**Table: formation energy, effective electron mass and band gap for crystals of space group R-3 that contain oxygen**

The table lists 11 crystals of space group R-3 that contain oxygen. For each, the formation energy, effective electron mass and band gap come from PBEsol calculations run in SIESTA.

```
crystal,formation energy (eV/atom),electron mass (mₑ),band gap (eV)
Y2ScAlO6,-3.5582,0.816,4.380
Sr2ScTaO6,-3.4566,0.628,3.392
La2ZnSiO6,-3.0555,1.276,4.102
Al2O3,-3.0347,0.381,5.680
Ba2TaBiO6,-2.7027,0.463,2.508
AlInB2O6,-2.5696,0.632,3.903
SnSiO3,-2.1797,0.828,1.723
Li2NbBiO6,-1.8951,0.720,1.338
Li8PbO6,-1.7617,0.636,2.223
MnCdC2O6,-1.4519,0.859,1.923
Li16Sb2N8O,-0.7332,0.407,2.429
```

The band gap is largest for Al2O3 (5.680 eV) and smallest for Li2NbBiO6 (1.338 eV). Crystals with a larger band gap mostly have a lower formation energy, though not without exceptions. Not every pair follows the tendency. Li16Sb2N8O has a larger band gap than SnSiO3 (2.429 eV against 1.723 eV), yet its formation energy of -0.7332 eV/atom is higher than the -2.1797 eV/atom of SnSiO3. Of the crystals, 3 contain aluminium. Their mean band gap is 4.654 eV, that of the others 2.455 eV.